Net spin moments per atom of crystals of three elements

Below are calculated values of net spin moments per atom for 6 crystals of three elements. The calculations used PBE+SOC in Elk. PBE was used for the preceding structure relaxation. The mean atomic mass needs no calculation. The formula fixes it.

\begin{tabular}{lrrr}
\hline
crystal & structure & net moment per atom (μB) & mean atomic mass (u) \\
\hline
MnCdTe2 & P4/mmm & 1.196 & 106 \\
MnCdTe2 & I-42d & 1.247 & 106 \\
MnCdTe2 & R3m & 1.246 & 106 \\
MnCdTe2 & P-3m1 & 1.206 & 106 \\
PrRu2Si2 & I4/mmm & 0.419 & 80 \\
VNiSi & half-Heusler & 0.305 & 46 \\
\hline
\end{tabular}

A larger net spin moment per atom usually goes with a higher mean atomic mass here. This is a tendency, not a strict rule. The net spin moment per atom is largest for MnCdTe2 (I-42d), with 1.247 μB. It is smallest for VNiSi, with 0.305 μB.